**Computed maximum atomic spin moment and maximum atomic orbital moment of crystals that contain oxygen**

What you see in the table are the maximum atomic spin moment and maximum atomic orbital moment of 8 crystals that contain oxygen, calculated with r2SCAN+SOC using VASP. The geometry of each crystal comes from an earlier relaxation with HSE06. Keep in mind that the mean atomic mass comes from the formula, not from the calculations.

| crystal | structure | mean atomic mass (u) | max. spin moment of an atom (μB) | max. orbital moment of an atom (μB) |
|---|---|---|---|---|
| Ba2AlRuO6 | Fm-3m | 50 | 1.903 | 0.022 |
| MoO2 | fluorite | 43 | 1.811 | 0.060 |
| Ba2ScRuO6 | Fm-3m | 52 | 1.984 | 0.020 |
| Ca2ScRuO6 | Fm-3m | 32 | 2.043 | 0.021 |
| BaCaAlRuO6 | F-43m | 40 | 1.931 | 0.023 |
| Mg2NiO3 | Immm | 26 | 1.615 | 0.078 |
| BaCaRuBO6 | F-43m | 39 | 1.811 | 0.028 |
| Ba2RuBO6 | Fm-3m | 48 | 1.795 | 0.028 |

The maximum atomic spin moment is largest for Ca2ScRuO6 (2.043 μB) and smallest for Mg2NiO3 (1.615 μB). As a rough pattern, crystals with a larger maximum atomic spin moment tend to have a smaller maximum atomic orbital moment, though not every pair follows it. Not every pair fits. For MoO2 the maximum atomic spin moment is 1.811 μB and for Ba2RuBO6 it is 1.795 μB, so MoO2 is ahead there. Its maximum atomic orbital moment, however, is larger: 0.060 μB for MoO2, 0.028 μB for Ba2RuBO6. For MoO2 and Ba2RuBO6 the maximum atomic spin moment is almost equal, 1.811 μB versus 1.795 μB. The maximum atomic orbital moment is not: 0.060 μB versus 0.028 μB.